The table below lists the ionisation energy and mean nearest-neighbour distance of 11 films that contain zinc, as calculated with PBE in Quantum ESPRESSO.

| crystal | crystal structure | film | ionisation energy (eV) | mean nearest-neighbour distance (Å) |
|---|---|---|---|---|
| ZnCd2Te3(11-20) | P3m1 | 4.6 Å | 5.43 | 2.70 |
| Zn4CdTe5(100) | I-4m2 | 6.6 Å | 5.18 | 2.66 |
| Zn5TeSe4(100) | I-4m2 | 8.3 Å | 5.38 | 2.45 |
| ZnSe(110) | zinc blende | 6.1 Å | 5.70 | 2.43 |
| CdZnS2(10-10) | P6_3mc | 6.9 Å | 5.79 | 2.34 |
| Zn5Se3S2(100) | I-4m2 | 4.0 Å | 5.83 | 2.33 |
| Mg3Zn2O5(100) | C2/m | 8.7 Å | 4.25 | 2.00 |
| ZnO(110) | zinc blende | 9.8 Å | 6.01 | 1.95 |
| MgZnO2(11-20) | P3m1 | 6.6 Å | 5.83 | 1.93 |
| MgZn3O4(010) | Amm2 | 7.9 Å | 5.84 | 1.90 |
| ZnBeO2(11-20) | P3m1 | 7.4 Å | 6.01 | 1.69 |

On the whole, where the ionisation energy was higher, the mean nearest-neighbour distance was smaller. This tendency did not hold for ZnCd2Te3(11-20) and Mg3Zn2O5(100). Although ZnCd2Te3(11-20) had the higher ionisation energy (5.43 eV against 4.25 eV), its mean nearest-neighbour distance of 2.70 Å was larger than the 2.00 Å of Mg3Zn2O5(100).